Crystals of space group C2/m: formation energy, volume per atom and density

Calculations with PBEsol in VASP gave the formation energy, volume per atom and density of 18 crystals of space group C2/m. The table shows the results. The column for mean atomic mass does not come from the calculations. It is taken from the formula.

```
crystal	formation energy (eV/atom)	volume per atom (Å³)	mean atomic mass (u)	density (g/cm³)
AgAu6	-0.03	16.93	184.24	18.07
AgAuPd6Sn4	-0.45	16.91	118.18	11.60
ZrMnAu	-0.13	17.16	114.38	11.07
Ge3Bi2Te3Se3	-0.15	27.56	114.14	6.88
Co3Pt2	-0.05	12.44	113.39	15.13
Sn2TeS	-0.34	27.26	99.27	6.05
Pd4SiGe	-0.56	15.62	87.73	9.32
TaV2WC4	-0.38	9.73	64.34	10.98
Ni4SiGe	-0.32	12.58	55.91	7.38
HfSn3O8	-2.22	12.27	55.22	7.47
Nb3WO8	-2.47	11.48	49.21	7.12
YSc2Ga3N6	-0.95	11.25	39.34	5.80
Li3Co2AuO6	-1.28	9.31	35.97	6.41
Zn2Al2GaInO8	-2.20	10.51	35.52	5.61
Ti2Cr2C3	-0.60	10.18	33.68	5.49
Sc2Si2O7	-3.27	11.50	23.46	3.39
Li2AlNiO4	-2.10	8.15	20.44	4.17
Li4MgGeO4	-1.72	9.29	18.87	3.37
```

The mean atomic mass tends to follow the volume per atom. When the volume per atom is larger, the mean atomic mass is mostly higher. Sc2Si2O7 and TaV2WC4 go against this trend. Sc2Si2O7 has the larger volume per atom of the two, 11.50 Å³ against 9.73 Å³. Yet its mean atomic mass is lower: 23.46 u against 64.34 u.

We can split the table in two. The 3 crystals that contain lithium average 8.92 Å³ in volume per atom. The others average 14.89 Å³. Compare AgAu6 and ZrMnAu. Their volume per atom is almost equal, at 16.93 Å³ and 17.16 Å³. Their mean atomic mass differs, at 184.24 u and 114.38 u.